Mean nearest-neighbour distance and surface energy of films with (001) faces

The table lists mean nearest-neighbour distance and surface energy for 10 films with (001) faces, calculated with EAM in LAMMPS.

```
crystal      crystal structure    film  mean nearest-neighbour distance (Å)  surface energy (J/m²)
Fe3Ni4(001)               C2/m  11.6 Å                               2.4216                  1.925
Fe2Co(001)                Fmmm  17.8 Å                               2.4593                  1.532
TaNi2(001)              I4/mmm   3.9 Å                               2.6199                  1.709
Ta2Mo(001)                Fmmm   6.8 Å                               2.7484                  2.135
Nb(001)                    bcc  19.6 Å                               2.8138                  2.360
Co(001)                    fcc  12.3 Å                               2.4766                  2.467
CuAg(001)               P2_1/m  12.0 Å                               2.5889                  1.117
Fe3Co2(001)             I4/mmm  21.1 Å                               2.4534                  1.814
Au8Pt(001)              I4/mmm   6.1 Å                               2.7569                  1.079
Ni2Cu3(001)               C2/m  10.6 Å                               2.4818                  2.841
```

The mean nearest-neighbour distances do not follow the surface energies in any recognisable pattern.